A table of maximum shift of a host atom and outward shift of the neighbours for point defects in crystals that contain molybdenum

Using the unnamed code at the r2SCAN+rVV10 level, the maximum shift of a host atom and outward shift of the neighbours were worked out for 13 point defects in crystals that contain molybdenum, as the table shows.

```
crystal      crystal structure                                                     defect  max. shift of a host atom (Å)  mean outward shift of neighbours (Å)
Ta2MoTe2Se4               P3m1                 Se vacancy (site 1 of 4), cell of 35 atoms                           0.57                                   0.2
MoSnSe2S2                 P3m1           S-on-Mo antisite (site 1 of 2), cell of 36 atoms                           0.34                                   0.2
Mo2SBr2                   Cmcm           Br-on-S antisite (6-fold site), cell of 30 atoms                           0.15                                   0.1
W2Mo2Te7Se                  Pm   W vacancy (next to 1 Se, 5 Te and 2 W), cell of 23 atoms                           0.48                                   0.0
W2Mo2Se3S5                P3m1                  W vacancy (next to 6 S), cell of 47 atoms                           0.10                                   0.0
WMoTe3S                   P3m1                               Mo vacancy, cell of 23 atoms                           0.17                                   0.0
TiMoSe2S2                 P3m1                        Mo-on-Ti antisite, cell of 24 atoms                           0.04                                   0.0
MoTeS                       Cm                  S vacancy (site 3 of 3), cell of 26 atoms                           0.08                                   0.0
WMoSe2S2                  P3m1                 Se vacancy (site 1 of 4), cell of 35 atoms                           0.05                                   0.0
MoTe2                      R3m                 Te vacancy (site 1 of 2), cell of 35 atoms                           0.16                                  −0.1
ReMo3Te8                  Pmm2          Mo-on-Te antisite (site 4 of 4), cell of 24 atoms                           0.20                                  −0.2
TaWMo2S8                  Pmm2  Mo-on-S antisite (next to 2 Mo and 1 W), cell of 24 atoms                           0.31                                  −0.2
MoO3                    P2_1/m                               Mo vacancy, cell of 31 atoms                           1.73                                  −0.6
```

- Across these crystals, the outward shift of the neighbours and the maximum shift of a host atom appeared to vary independently.
- The mean maximum shift of a host atom was 0.15 Å for the 8 crystals that contain sulfur and 0.63 Å for the remainder.
- The maximum shift of a host atom ranged from 0.04 Å for the Mo-on-Ti antisite in TiMoSe2S2 to 1.73 Å for the Mo vacancy in MoO3.